# Table of change in volume per atom and substitution energy for point defects in crystals that contain tellurium

Below you find the change in volume per atom and substitution energy of 11 point defects in crystals that contain tellurium. None of these values were measured. They were calculated with PBE+D3(BJ) in the unnamed plane-wave code.

| crystal | crystal structure | defect | change in volume (%) | substitution energy (eV) |
|---|---|---|---|---|
| ZrHf2Te3Se3 | P3m1 | Sn-doped, cell of 36 atoms | 1.7 | 2.888 |
| Mo4TeSe4S3 | Pm | As-doped, cell of 24 atoms | -1.2 | 1.363 |
| WMo3Te7S | Pm | As-doped, cell of 48 atoms | -0.4 | 1.321 |
| Mo2Te3Se | P3m1 | As-doped, cell of 24 atoms | -1.0 | 1.074 |
| Mo4Te3Se2S3 | Cm | Sb-doped, cell of 24 atoms | -1.0 | 0.954 |
| CrSiTe3 | R-3 | P-doped, cell of 30 atoms | -2.2 | 0.685 |
| W2Te3Se | Pm | As-doped, cell of 24 atoms | -1.3 | 0.603 |
| NbWTeSe3 | P3m1 | Ta-doped, cell of 24 atoms | 0.1 | 0.222 |
| BiSbTeSe2 | R3m | Br-doped, cell of 35 atoms | 0.7 | -0.107 |
| BiSb3Te6 | P1 | I-doped, cell of 30 atoms | 0.7 | -0.148 |
| HfTaTeSe3 | Pm | Cl-doped, cell of 24 atoms | -0.3 | -0.220 |

Next, compare the substitution energy with the change in volume per atom. In this table, the two show no clear relation. Which crystal has the highest substitution energy? The answer is Sn-doped ZrHf2Te3Se3, with 2.888 eV. The lowest substitution energy is found for Cl-doped HfTaTeSe3, with -0.220 eV. The defect energies are for atoms exchanged with the pure elements. All of the defects are neutral.